**Crystals of space group F-43m compared by elastic constant C44 and elastic constant C12**

The elastic constant C44 and elastic constant C12 of 12 crystals of space group F-43m were calculated with PET-MAD-S 1.6, using UPET, and are collected in the table.

| crystal | C44 (GPa) | C12 (GPa) |
|---|---|---|
| SiGe5N8 | 246 | 174.0 |
| AlCu2Ag | 85 | 123.6 |
| Li2GaAu | 55 | 58.0 |
| SnSiO4 | 38 | 114.2 |
| NaIn5S8 | 27 | 56.8 |
| InCu2Au | 26 | 113.1 |
| AgAu2Sn | 20 | 101.4 |
| Ta4InTe4Se4 | 18 | 46.4 |
| CsNaGeF6 | 15 | 24.8 |
| Sc2AlAg | 12 | 85.8 |
| CsNaGeCl6 | 7 | 9.5 |
| CsNaGeBr6 | 5 | 7.7 |

The highest elastic constant C44 belongs to SiGe5N8 (246 GPa) and the lowest to CsNaGeBr6 (5 GPa). Crystals with a higher elastic constant C12 mostly have a higher elastic constant C44 as well. InCu2Au and Li2GaAu go against this: InCu2Au has the higher elastic constant C12 (113.1 GPa against 58.0 GPa), yet its elastic constant C44 is lower (26 GPa against 55 GPa).